The following table reports calculated values of the mean nearest-neighbour distance, layer spacing and energy above the bulk for 18 sheets that contain tungsten, obtained at the r2SCAN+D3(BJ) level in the unnamed plane-wave code.

| crystal | form | mean nearest-neighbour distance (Å) | layer spacing (Å) | energy above the bulk (J/m²) |
|---|---|---|---|---|
| Cu2WS4 | 4 layers | 2.251 | 5.185 | 0.35 |
| WMoTe2S2 | 2 layers | 2.506 | 6.909 | 0.41 |
| Cu2WP2Cl2 | 2 layers | 2.265 | 5.243 | 0.42 |
| WMoTe4 | 2 layers | 2.719 | 7.106 | 0.44 |
| WMoO4 | 3 layers | 2.018 | 4.991 | 0.46 |
| W2Mo3Se7S3 | 2 layers | 2.466 | 6.463 | 0.46 |
| W2MoSeS5 | 2 layers | 2.414 | 6.279 | 0.47 |
| ReW2MoS8 | 2 layers | 2.391 | 6.138 | 0.47 |
| WS2 | 2 layers | 2.405 | 6.225 | 0.47 |
| WMoSe2S2 | 5 layers | 2.442 | 6.395 | 0.48 |
| WMo2S6 | 4 layers | 2.400 | 6.171 | 0.48 |
| WMoSe3S | 4 layers | 2.466 | 6.467 | 0.49 |
| Nb2W2MoS10 | 2 layers | 2.411 | 6.047 | 0.50 |
| NbW2S6 | 2 layers | 2.410 | 6.064 | 0.51 |
| WTeSe | 3 layers | 2.600 | 6.814 | 0.53 |
| W2TeS3 | 3 layers | 2.454 | 6.582 | 0.56 |
| HfW2O8 | 3 layers | 1.790 | 5.891 | 0.56 |
| NaTiWO4 | 2 layers | 2.059 | 10.457 | 0.66 |

Of the crystals in the table, NaTiWO4 has the highest energy above the bulk, at 0.66 J/m², while Cu2WS4 has the lowest, at 0.35 J/m². The energies above the bulk do not follow the layer spacings in any recognisable way across these crystals. Averaged over the 3 crystals that contain oxygen, the energy above the bulk is 0.56 J/m², while the other crystals average 0.47 J/m².